### Calculated bulk modulus, net spin moment per atom and Young's modulus for crystals of two elements

Let's look at 10 crystals of two elements. We use GPAW with PBEsol to calculate their bulk modulus, net spin moment per atom and Young's modulus, and the table sums them up.

| crystal | structure | bulk modulus (GPa) | net moment per atom (μB) | Young's modulus (GPa) |
|---|---|---|---|---|
| GaFe | CsCl type | 201 | 0.3 | 230.0 |
| MnZn2 | P4/mmm | 82 | 0.9 | 104.0 |
| CoSn | CsCl type | 138 | 0.3 | 47.3 |
| TiAu | CsCl type | 150 | 0.4 | 66.6 |
| VPd3 | Cu3Au type | 212 | 0.3 | 254.9 |
| MnTe | zinc blende | 32 | 2.4 | 27.5 |
| Ni3Cu | Cu3Au type | 214 | 0.4 | 241.4 |
| NiO | R-3m | 228 | 0.0 | 205.3 |
| CoAg | P4/nmm | 150 | 0.8 | 147.1 |
| FeCu3 | Cu3Au type | 164 | 0.7 | 108.2 |

The net spin moment per atom runs from 0.0 μB for NiO up to 2.4 μB for MnTe. If we compare any two crystals, the one with the larger net spin moment per atom most often has the lower bulk modulus. Not every pair follows it. FeCu3 has a net spin moment per atom of 0.7 μB and CoSn one of 0.3 μB, but the bulk modulus of FeCu3 is 164 GPa, which is higher than the 138 GPa of CoSn.